### Table of minimum direct gaps, crystals of two elements

For 12 crystals of two elements, the minimum direct gaps were calculated with PBEsol+D3(BJ) in SIESTA 5.4.2. The values are given below. The calculations used structures previously relaxed with PBEsol. The mean atomic mass requires no calculation beyond the formula.

\begin{tabular}{lrrr}
\hline
crystal & structure & minimum direct gap (eV) & mean atomic mass (u) \\
\hline
Sr2Ge & Pnma & 0.34 & 83 \\
Sn3N4 & P6\_3/m & 0.16 & 59 \\
Sb2O3 & Pccn & 1.84 & 58 \\
MgSe & wurtzite & 2.67 & 52 \\
ZnS & P6\_3mc & 2.42 & 49 \\
Ge3N4 & P6\_3/m & 1.96 & 39 \\
GeO2 & C2/c & 3.54 & 35 \\
AlP & wurtzite & 2.35 & 29 \\
AlN & wurtzite & 4.28 & 20 \\
Al2O3 & C2/m & 4.66 & 20 \\
Si3N4 & P6\_3/m & 4.24 & 20 \\
SiO2 & C222\_1 & 5.84 & 20 \\
\hline
\end{tabular}

A larger minimum direct gap tends to go with a lower mean atomic mass, though not in every case. An exception is MgSe: its minimum direct gap is larger than that of Ge3N4 (2.67 eV against 1.96 eV), yet its mean atomic mass is higher (52 u against 39 u). Of all entries, the minimum direct gap is largest for SiO2, at 5.84 eV, and smallest for Sn3N4, at 0.16 eV.